**Layer spacing, interlayer binding energy and band gap of sheets that contain sulfur**

The table lists the layer spacing, interlayer binding energy and band gap of 10 sheets that contain sulfur, calculated with PBE+D3(BJ) in Quantum ESPRESSO 7.5.

| crystal | form | layer spacing (Å) | binding energy of the two layers (J/m²) | band gap (eV) |
|---|---|---|---|---|
| Ga2SeS | turned 180°, S over Se | 8.45 | 0.199 | 1.808 |
| Bi2Se2S | parallel, Se over Bi | 9.70 | 0.339 | 0.643 |
| InS | parallel, S over a hollow | 8.06 | 0.286 | 1.384 |
| SnS2 | parallel, S over Sn | 5.94 | 0.284 | 1.338 |
| GaInSeS | turned 180°, Se over a hollow | 8.02 | 0.296 | 1.105 |
| Bi2S3 | parallel, S over a deeper S | 9.18 | 0.344 | 0.747 |
| B2TeS2 | turned 180°, S over S | 10.02 | 0.316 | 0.000 |
| BeSiCS | parallel, S over S | 6.06 | 0.391 | 0.000 |
| Al2SeS | parallel, Se over a hollow | 8.00 | 0.276 | 1.710 |
| GaInS2 | parallel, S over Ga | 7.92 | 0.286 | 1.405 |

Band gap and interlayer binding energy tend to run opposite ways: a larger band gap mostly means a lower interlayer binding energy. Against this, Bi2S3 has a larger band gap than B2TeS2 (0.747 eV against 0.000 eV) but a higher interlayer binding energy (0.344 J/m² against 0.316 J/m²). The 3 crystals that contain gallium have a mean interlayer binding energy of 0.260 J/m², the others one of 0.319 J/m².